Crystals that contain oxygen: longitudinal speed of sound, Debye temperature and maximum zone-centre phonon frequency without LO shift

Here we collect the longitudinal speed of sound, Debye temperature and maximum zone-centre phonon frequency without LO shift of 12 crystals that contain oxygen. Every value was calculated with PET-MAD-S 1.6+D3(BJ), using UPET.

```
crystal            longitudinal speed of sound (km/s)  elastic Debye temperature (K)  max. phonon at Γ, no LO shift (cm⁻¹)
Ba3WO6 (R-3)                                      4.5                          256.7                                789.85
CaAlBiO (P6_3mc)                                  4.3                          290.3                                752.86
CaAlSbO (P6_3mc)                                  5.3                          362.9                                774.63
NbVO5 (Pmn2_1)                                    6.5                          447.1                                996.73
LiBiTeO6 (Imma)                                   5.7                          457.7                                841.70
Ba2TiPbO6 (Fm-3m)                                 6.1                          484.6                                742.25
CaAlPO (P6_3mc)                                   7.4                          547.9                                811.91
Mg3WO6 (R-3)                                      6.7                          549.2                                866.91
HfSiSn2O8 (Cmmm)                                  7.4                          614.0                                828.82
LiWAsO6 (Imma)                                    7.3                          617.7                                958.88
AlInO3 (R32)                                      7.6                          619.9                                693.84
V2CdO6 (Fm-3m)                                    8.4                          660.7                                949.21
```

The longitudinal speed of sound ranges from 4.3 km/s for CaAlBiO up to 8.4 km/s for V2CdO6. If you sort the crystals by longitudinal speed of sound, the Debye temperature generally climbs along with it, if not at every single step. Not all crystals follow this pattern. The longitudinal speed of sound is higher for CaAlPO (7.4 km/s) than for LiWAsO6 (7.3 km/s), whereas the Debye temperature of CaAlPO (547.9 K) is lower than that of LiWAsO6 (617.7 K). Keep in mind that these calculations say nothing about whether every crystal here can be made, and some are known only on paper.